The following values of longitudinal speed of sound and transverse speed of sound for 9 crystals that contain germanium are calculated, not measured. The calculations used PET-OMat-S as implemented in UPET. No calculation is needed for the mean atomic mass, which is determined by the formula.

```
crystal,structure,longitudinal speed of sound (km/s),transverse speed of sound (km/s),mean atomic mass (u)
Si4GeC5,P3m1,10.720,6.8,24.50
Co6Pd2Si7Ge,Pm,6.329,3.3,52.23
ZrTiSi2Ge2,P2,6.264,3.8,56.75
HfMn3Fe3Si4Ge2,P1,6.163,3.6,59.11
TmFe2SiGe,I4mm,5.137,2.8,76.27
NiPtSiGe,Pmn2_1,4.620,2.3,88.62
YCoGe5,P4/mmm,4.157,2.0,73.00
SrLaPd4Ge4,Pmmn,4.009,2.0,94.27
GePb2C,P3m1,2.841,1.3,124.76
```

The longitudinal speed of sound ranges from 2.841 km/s for GePb2C to 10.720 km/s for Si4GeC5. The longitudinal speed of sound and the mean atomic mass tend to move in opposite directions across the table. Compare TmFe2SiGe and YCoGe5: the mean atomic mass is higher for TmFe2SiGe (76.27 u as opposed to 73.00 u), yet the longitudinal speed of sound of TmFe2SiGe is higher, at 5.137 km/s against 4.157 km/s. Splitting the table, the 6 crystals that contain silicon give a mean longitudinal speed of sound of 6.539 km/s, while the others give 3.669 km/s.